The table below lists the lattice parameter a, minimum direct gap and density of 11 crystals of space group P3m1, all calculated with LDA in GPAW.

| crystal | a (Å) | minimum direct gap (eV) | density (g/cm³) |
|---|---|---|---|
| Al3GaB2N6 | 2.9512 | 3.640 | 3.918 |
| Al3BN4 | 2.9730 | 4.620 | 3.334 |
| Ga4SeS3 | 3.5982 | 1.343 | 4.373 |
| Al2Ga2Se3S | 3.6690 | 1.348 | 4.185 |
| Al3Ga5Se8 | 3.7141 | 1.149 | 4.662 |
| Zn5HgS6 | 3.7828 | 0.923 | 5.142 |
| ZnCd2S3 | 3.9418 | 1.103 | 4.879 |
| AlIn3As3P | 4.1401 | 0.277 | 5.153 |
| SrAlSiH | 4.1764 | 1.315 | 3.339 |
| BaAlSiH | 4.2746 | 1.203 | 4.036 |
| MgZnCd2Te4 | 4.4237 | 0.990 | 5.531 |

Al3BN4 has the largest minimum direct gap here, 4.620 eV, while AlIn3As3P has the smallest minimum direct gap, 0.277 eV. Crystals with a larger minimum direct gap mostly have a lower density. The tendency does not hold everywhere. Compare Ga4SeS3 and BaAlSiH: the minimum direct gap is 1.343 eV for Ga4SeS3 and 1.203 eV for BaAlSiH, while the density is 4.373 g/cm³ for Ga4SeS3 and 4.036 g/cm³ for BaAlSiH, so the density of Ga4SeS3 is higher.